For 15 films that contain oxygen we compute the ionisation energy and maximum atomic spin moment with HSE06 in the unnamed plane-wave code. The table gives the values. We take the crystal structures as relaxed with PBEsol and do not relax them again.

```
crystal,crystal structure,film,ionisation energy (eV),max. spin moment of an atom (μB)
GdNbO4(001),I4_1/a,8.3 Å,8.19,6.939
Ba2CuP2S2O6(001),–,"13 Å, S at the surface",7.15,0.764
Mn2ZnO6(11-20),P-31m,9.6 Å,7.11,2.610
Ba2CuP2O8(001),–,"13 Å, O at the surface",6.71,0.765
TaCrO4(100),Pmn2_1,9.1 Å,6.65,2.383
Ba2CuP2Se2O6(001),–,"13 Å, Se at the surface",6.46,0.728
MoO2(111),–,"8 Å, O at the surface",5.99,1.438
Gd2O3(11-20),P-3m1,3.7 Å,5.15,6.881
Sr2Fe2Se2OF2(100),I4/mmm,4.0 Å,5.11,3.466
Ba3IrO6(010),–,"12 Å, O at the surface",4.84,1.447
Ba3IrSeO5(010),–,"12 Å, Se at the surface",4.63,1.369
HfVO4(001),P2_1,5.0 Å,4.60,0.832
Ba3IrSO5(010),–,"12 Å, S at the surface",4.59,1.381
Li2VAlO4(100),Pmmn,10.1 Å,4.38,1.473
Ba2CoAg2Se2O2(100),I4/mmm,6.0 Å,3.53,2.598
```

For these crystals, knowing the ionisation energy tells us little about the maximum atomic spin moment. Grouping the 3 crystals that contain phosphorus gives a mean maximum atomic spin moment of 0.752 μB. Outside this group the mean is 2.735 μB.